A table of density and transverse speed of sound for crystals that contain arsenic

The table lists the density and transverse speed of sound of 17 crystals that contain arsenic, all calculated with PBEsol in VASP 6.6.1.

```json
[
  {"crystal": "TlAs (zinc blende)", "density (g/cm³)": 7.639, "transverse speed of sound (km/s)": 1.6},
  {"crystal": "BaPdAs (P-6m2)", "density (g/cm³)": 6.983, "transverse speed of sound (km/s)": 1.9},
  {"crystal": "La4AsP3 (Pm-3m)", "density (g/cm³)": 5.533, "transverse speed of sound (km/s)": 2.8},
  {"crystal": "Ga4Sb3As (P-43m)", "density (g/cm³)": 5.518, "transverse speed of sound (km/s)": 2.4},
  {"crystal": "Ga4SbAs2P (P3m1)", "density (g/cm³)": 5.151, "transverse speed of sound (km/s)": 2.7},
  {"crystal": "AlIn3As3P (Amm2)", "density (g/cm³)": 4.991, "transverse speed of sound (km/s)": 2.5},
  {"crystal": "In5AsP4 (I-4)", "density (g/cm³)": 4.949, "transverse speed of sound (km/s)": 2.5},
  {"crystal": "Ga5As3P2 (Imm2)", "density (g/cm³)": 4.887, "transverse speed of sound (km/s)": 3.1},
  {"crystal": "Cs2AgAsBr6 (Fm-3m)", "density (g/cm³)": 4.886, "transverse speed of sound (km/s)": 1.6},
  {"crystal": "AlGaSbAs (P3m1)", "density (g/cm³)": 4.732, "transverse speed of sound (km/s)": 2.6},
  {"crystal": "Al2AsP (R-3m)", "density (g/cm³)": 3.897, "transverse speed of sound (km/s)": 3.5},
  {"crystal": "SrCa2As2 (P-3m1)", "density (g/cm³)": 3.545, "transverse speed of sound (km/s)": 2.5},
  {"crystal": "Al6As5P (P3m1)", "density (g/cm³)": 3.491, "transverse speed of sound (km/s)": 3.4},
  {"crystal": "Li5TiAs2N (P4/mmm)", "density (g/cm³)": 3.392, "transverse speed of sound (km/s)": 3.9},
  {"crystal": "AlB3AsP3 (P3m1)", "density (g/cm³)": 3.359, "transverse speed of sound (km/s)": 5.2},
  {"crystal": "Mg6SbAs3 (R-3m)", "density (g/cm³)": 3.325, "transverse speed of sound (km/s)": 3.0},
  {"crystal": "Al5As3P2 (R3m)", "density (g/cm³)": 3.195, "transverse speed of sound (km/s)": 3.6}
]
```

- On the whole, the transverse speed of sound is lower where the density is higher, although the rule is not strict.
- One exception is La4AsP3, which has a higher density than Cs2AgAsBr6 (5.533 g/cm³ against 4.886 g/cm³) but a higher transverse speed of sound (2.8 km/s against 1.6 km/s).
- Ga5As3P2 and SrCa2As2 also go against the tendency. With 4.887 g/cm³ for Ga5As3P2 and 3.545 g/cm³ for SrCa2As2, Ga5As3P2 has the higher density, and yet its transverse speed of sound of 3.1 km/s is higher than that of SrCa2As2 at 2.5 km/s.
- For AlB3AsP3 and Mg6SbAs3, the densities nearly agree at 3.359 g/cm³ and 3.325 g/cm³, while the transverse speeds of sound, 5.2 km/s and 3.0 km/s, are clearly apart.
- If we separate the 6 crystals that contain aluminium from the rest, their mean density is 3.944 g/cm³, compared with 5.073 g/cm³ for the rest.